Crystals of space group I4/m: electronic permittivity, lattice parameter a and Young's modulus

Here are the electronic permittivity, lattice parameter a and Young's modulus of 7 crystals of space group I4/m, as obtained from PBEsol calculations with the unnamed plane-wave code.

| crystal | electronic relative permittivity | a (Å) | Young's modulus (GPa) |
|---|---|---|---|
| Sc4GaN5 | 10.68 | 6.99 | 348.7 |
| Sc4InN5 | 10.04 | 7.13 | 346.3 |
| Sr4CaO5 | 3.87 | 7.99 | 153.5 |
| Ba4SrO5 | 4.23 | 8.57 | 102.3 |
| Ba4CaO5 | 4.28 | 8.46 | 100.8 |
| Ba4PbO5 | 5.29 | 8.57 | 98.3 |
| In2TeS4 | 8.31 | 7.26 | 35.4 |

There is a tendency for the lattice parameter a to be smaller where the electronic permittivity is higher. Ba4PbO5 has a higher electronic permittivity than Sr4CaO5 (5.29 vs. 3.87), yet the lattice parameter a of Ba4PbO5 is larger: 8.57 Å vs. 7.99 Å. The extremes of the electronic permittivity are Sc4GaN5 at 10.68 and Sr4CaO5 at 3.87. Averaged over the 4 entries that contain oxygen, the electronic permittivity is 4.42. The remaining crystals average 9.68.